**Crystals of space group P-4m2, calculated band gap, density and effective electron mass**

The table lists 15 crystals of space group P-4m2 with their band gap, density and effective electron mass, calculated with r2SCAN in VASP 6.6.1. The mean atomic mass is not a calculated result. It follows from the formula.

| crystal | band gap (eV) | density (g/cm³) | electron mass (mₑ) | mean atomic mass (u) |
|---|---|---|---|---|
| Ta2Fe2BiSb | 1.062 | 12.5 | 0.375 | 134.05 |
| CdHgS2 | 0.607 | 6.1 | 0.074 | 94.28 |
| Ba2HI2F | 4.075 | 5.2 | 0.528 | 91.41 |
| In2AsP | 0.524 | 5.1 | 0.038 | 83.88 |
| HfSnC2 | 0.950 | 8.3 | 0.309 | 80.31 |
| GaBAs2 | 0.759 | 5.3 | 0.250 | 57.59 |
| ZrHfO4 | 4.840 | 8.3 | 0.887 | 55.62 |
| Hf4SiGeSn2O16 | 3.854 | 7.5 | 0.503 | 54.50 |
| Ga3BP2N2 | 0.531 | 4.8 | 0.185 | 38.74 |
| GaBP2 | 0.689 | 3.8 | 0.257 | 35.62 |
| ZnBeS2 | 3.531 | 3.4 | 0.406 | 34.63 |
| Mg3CdO4 | 2.245 | 4.0 | 0.360 | 31.17 |
| KMgScN2 | 1.883 | 2.4 | 0.423 | 27.27 |
| GaBN2 | 3.609 | 5.3 | 0.458 | 27.14 |
| Si3GeO8 | 5.519 | 2.2 | 0.589 | 23.74 |

As a rule, the effective electron mass rises with the band gap in this table. CdHgS2 and Ga3BP2N2 run against this. CdHgS2 has the larger band gap (0.607 eV against 0.531 eV), but its effective electron mass, 0.074 mₑ, is smaller than the 0.185 mₑ of Ga3BP2N2. The effective electron mass of ZrHfO4, 0.887 mₑ, is the largest effective electron mass in the table. At the other end stands In2AsP with 0.038 mₑ.